### Calculated values: work function, net spin moment per atom and density of states near the Fermi level of films with (11-20) faces

Below are 7 films with (11-20) faces with their work function, net spin moment per atom and density of states near the Fermi level. The values come from calculations with PBEsol, run in GPAW. The structures were not relaxed with the method used here. They were relaxed with PBE first.

```
crystal	crystal structure	film	work function (eV)	net moment per atom (μB)	DOS within 0.2 eV of the Fermi level (states/eV per atom)
CoPt(11-20)	R-3m	8.1 Å	4.98	1.2	1.30
Ta5V2N7(11-20)	–	10 Å, V at the surface	4.15	0.2	0.29
CoRh(11-20)	WC type	6.6 Å	4.54	1.4	1.41
CoCu(11-20)	WC type	3.7 Å	3.80	0.9	1.08
FeCo(11-20)	WC type	8.7 Å	4.21	2.2	0.96
AlCo(11-20)	R-3m	8.1 Å	4.19	0.4	0.94
MgFeB4(11-20)	P6/mmm	9.0 Å	4.32	0.2	0.46
```

Where the net spin moment per atom is larger, the density of states near the Fermi level is mostly higher as well. One exception is FeCo(11-20) against CoPt(11-20). FeCo(11-20) has the larger net spin moment per atom (2.2 μB against 1.2 μB), but its density of states near the Fermi level is lower: 0.96 states/eV per atom against 1.30 states/eV per atom.